Calculated elastic constant C12, maximum zone-centre phonon frequency without LO shift and elastic constant C11 of crystals of space group P3m1

Calculated elastic constant C12, maximum zone-centre phonon frequency without LO shift and elastic constant C11 are tabulated for 12 crystals of space group P3m1. Calculations were done with PET-MAD-S 1.6 in UPET.

```
crystal     C12 (GPa)  max. phonon at Γ, no LO shift (cm⁻¹)  C11 (GPa)
Al3SbAsN       130.56                                726.85         26
Nb2MoCN2       162.72                                675.52        503
Ge3C            49.37                                619.73        163
Zn4Te2SeS       39.38                                301.86         93
Ga3SbN4         94.96                                680.01        274
Zn2TeSe         36.46                                206.90         88
Al2SbP3         46.94                                458.77        109
Zr2TaSiC4      102.12                                792.13        277
MgZn2BeTe4      30.91                                457.00         75
Al2BSbP2        46.70                                662.26        162
TiMoCN         178.65                                686.11        491
Nb4CS3         110.25                                609.19        268
```

- Zr2TaSiC4 has the highest maximum zone-centre phonon frequency without LO shift in the table, at 792.13 cm⁻¹. Zn2TeSe has the lowest, at 206.90 cm⁻¹.
- Where the maximum zone-centre phonon frequency without LO shift is higher, the elastic constant C12 is usually higher as well.
- Compare Zr2TaSiC4 (maximum zone-centre phonon frequency without LO shift 792.13 cm⁻¹, elastic constant C12 102.12 GPa) with Nb2MoCN2 (maximum zone-centre phonon frequency without LO shift 675.52 cm⁻¹, elastic constant C12 162.72 GPa). Zr2TaSiC4 has the higher maximum zone-centre phonon frequency without LO shift, yet the lower elastic constant C12.
- Ge3C and Nb4CS3 have nearly the same maximum zone-centre phonon frequency without LO shift (619.73 cm⁻¹ and 609.19 cm⁻¹), but their elastic constant C12 differs clearly: 49.37 GPa against 110.25 GPa.
- Averaged over the 3 crystals that contain tellurium, the maximum zone-centre phonon frequency without LO shift is 321.92 cm⁻¹. Over the remaining crystals it is 656.73 cm⁻¹.